**Computed elastic constant C12 and mean nearest-neighbour distance for a set of crystals of two elements**

We calculated the elastic constant C12 and mean nearest-neighbour distance of 7 crystals of two elements with PET-MAD-S 1.6 as implemented in UPET 0.3.1, and the values are collected in the table.

```
crystal	structure	C12 (GPa)	mean nearest-neighbour distance (Å)
TaRh3	Cu3Au type	167	2.735
WP	WC type	145	2.459
GeO2	Fd-3m	116	1.713
ZrZn3	Fm-3m	76	2.748
Mg2Sb	antifluorite	39	2.965
SiPb3	R3m	30	2.763
LiH	rock salt	17	2.001
```

The mean nearest-neighbour distance ranged from 1.713 Å for GeO2 to 2.965 Å for Mg2Sb. In this set of crystals, the mean nearest-neighbour distance varied without any apparent dependence on the elastic constant C12.